Listed below are 6 crystals of space group Amm2 together with their longitudinal speed of sound, shear modulus and Poisson's ratio. Each value comes from a calculation with r2SCAN in GPAW 26.7.0.

```json
[
  {"crystal": "SiGe7", "longitudinal speed of sound (km/s)": 5.13, "shear modulus (GPa)": 41, "Poisson's ratio": 0.25},
  {"crystal": "AlB3As4", "longitudinal speed of sound (km/s)": 7.02, "shear modulus (GPa)": 87, "Poisson's ratio": 0.19},
  {"crystal": "Ga2In2AsP3", "longitudinal speed of sound (km/s)": 5.25, "shear modulus (GPa)": 41, "Poisson's ratio": 0.27},
  {"crystal": "Al2Ga2AsP3", "longitudinal speed of sound (km/s)": 6.61, "shear modulus (GPa)": 51, "Poisson's ratio": 0.25},
  {"crystal": "Si5Ge2Sn", "longitudinal speed of sound (km/s)": 6.48, "shear modulus (GPa)": 57, "Poisson's ratio": 0.22},
  {"crystal": "Cd4TeSeS2", "longitudinal speed of sound (km/s)": 3.72, "shear modulus (GPa)": 16, "Poisson's ratio": 0.36}
]
```

In most cases, a higher shear modulus goes together with a lower Poisson's ratio. The Poisson's ratio ranges from 0.19 for AlB3As4 to 0.36 for Cd4TeSeS2.

Not all of these crystals are known to be makeable. Some exist only on paper, and calculations of this kind do not settle the question.